**Density, phonon-limited resistivity at 300 K and lattice parameter a of crystals of space group F-43m**

We calculated the density, phonon-limited resistivity at 300 K and lattice parameter a of 14 crystals of space group F-43m with PBEsol in the unnamed code. The results are collected in the table below.

| crystal | density (g/cm³) | resistivity from phonons at 300 K (μΩ cm) | a (Å) |
|---|---|---|---|
| NbWMo2 | 12.3 | 5.8 | 6.333 |
| ZrInNi4 | 9.2 | 46.2 | 6.829 |
| TiCu4Pt | 11.0 | 26.5 | 6.692 |
| Cu4AuSn | 11.3 | 12.0 | 6.938 |
| TiNbRhMo | 9.2 | 17.4 | 6.259 |
| Cu4PdSn | 9.9 | 18.8 | 6.859 |
| TiAlIrW | 12.9 | 30.8 | 6.150 |
| TaNbRuW | 14.6 | 22.9 | 6.328 |
| AlCuWMo | 10.7 | 16.9 | 6.130 |
| TaVRuW | 14.5 | 22.6 | 6.187 |
| HfTaAl4 | 8.0 | 20.0 | 7.291 |
| TaNb2W | 13.5 | 9.4 | 6.475 |
| BaSrTiNbO6 | 6.0 | 14.7 | 7.981 |
| Cu4AgSn | 9.6 | 11.0 | 6.939 |

Knowing the lattice parameter a of a crystal in this table does not tell us much about its phonon-limited resistivity at 300 K. Among these crystals, the phonon-limited resistivity at 300 K ranges from 5.8 μΩ cm for NbWMo2 to 46.2 μΩ cm for ZrInNi4.